Below are 8 point defects in crystals that contain aluminium. For each, the distance to the site's neighbours, change in volume per atom and density of states near the Fermi level were calculated. The calculations used LDA in VASP 6.6.1.

<table>
<tr><th>crystal</th><th>crystal structure</th><th>defect</th><th>mean distance to neighbours (Å)</th><th>change in volume (%)</th><th>DOS within 0.4 eV of the Fermi level (states/eV per atom)</th></tr>
<tr><td>ZrHfAl</td><td>Ima2</td><td>25% W</td><td>3.15</td><td>-3.9</td><td>0.784</td></tr>
<tr><td>TiAl2</td><td>I4_1/amd</td><td>Fe-doped, cell of 24 atoms</td><td>2.71</td><td>-1.9</td><td>0.527</td></tr>
<tr><td>MgSc4Al2Cd</td><td>R-3m</td><td>In-doped, cell of 32 atoms</td><td>2.95</td><td>-0.1</td><td>0.683</td></tr>
<tr><td>Al6CuAg</td><td>P4/mmm</td><td>Zn-doped, cell of 32 atoms</td><td>2.80</td><td>0.7</td><td>0.353</td></tr>
<tr><td>Al10WMo</td><td>P312</td><td>Sn-doped, cell of 36 atoms</td><td>2.82</td><td>1.3</td><td>0.199</td></tr>
<tr><td>AlCu6Ir</td><td>R-3m</td><td>Sn-doped, cell of 32 atoms</td><td>2.56</td><td>1.8</td><td>0.491</td></tr>
<tr><td>Li2AlAg</td><td>F-43m</td><td>Pb-doped, cell of 32 atoms</td><td>2.79</td><td>2.5</td><td>0.319</td></tr>
<tr><td>Al4GaCuO8</td><td>F-43m</td><td>Ge-doped, cell of 28 atoms</td><td>2.01</td><td>2.9</td><td>0.070</td></tr>
</table>

Where the change in volume per atom is larger, the density of states near the Fermi level is mostly lower. In-doped MgSc4Al2Cd and Fe-doped TiAl2 break the tendency. With -0.1 %, the change in volume per atom of In-doped MgSc4Al2Cd is larger than the -1.9 % of Fe-doped TiAl2. Its density of states near the Fermi level, 0.683 states/eV per atom, is higher than the 0.527 states/eV per atom of Fe-doped TiAl2. ZrHfAl with 25% W has the highest density of states near the Fermi level in the table, at 0.784 states/eV per atom. Ge-doped Al4GaCuO8 has the lowest, at 0.070 states/eV per atom.